Density, band gap and mean nearest-neighbour distance across crystals that contain carbon

Listed are 13 crystals that contain carbon with their density, band gap and mean nearest-neighbour distance, as calculated with PBE+D3 in GPAW 26.7.0. The mean atomic mass is derived from the formula rather than computed.

```
crystal	structure	density (g/cm³)	mean atomic mass (u)	band gap (eV)	mean nearest-neighbour distance (Å)
Zn5TeC2	P-62m	6.0	60	0.0	2.09
SnC	NiAs type	7.7	65	0.0	2.41
CeC	rock salt	7.4	76	0.0	2.58
MgAlHC	P4/mmm	2.7	16	0.0	2.13
SnC	P3m1	6.7	65	0.8	2.19
SiPbC2	P-4m2	7.7	65	1.1	2.02
SiSnC2	P-4m2	5.4	43	1.1	1.99
SiC	zinc blende	3.2	20	1.4	1.89
GeSiC2	P-4m2	4.6	31	1.5	1.92
Si4SnC5	I-4	4.2	29	1.6	1.92
SiC	P6_3mc	3.2	20	2.0	1.89
LiC	Immm	1.4	9	3.3	1.72
CO2	P6_222	3.0	15	6.2	1.39
```

- A higher density generally goes with a higher mean atomic mass in this set.
- Against this tendency, SnC (NiAs type) has a higher density than CeC (7.7 g/cm³ against 7.4 g/cm³) and still a lower mean atomic mass (65 u against 76 u).
- CeC has heavier atoms than SnC (NiAs type), yet its volume per atom of 17.10 Å³, against 14.05 Å³, outweighs this and makes it the less dense crystal.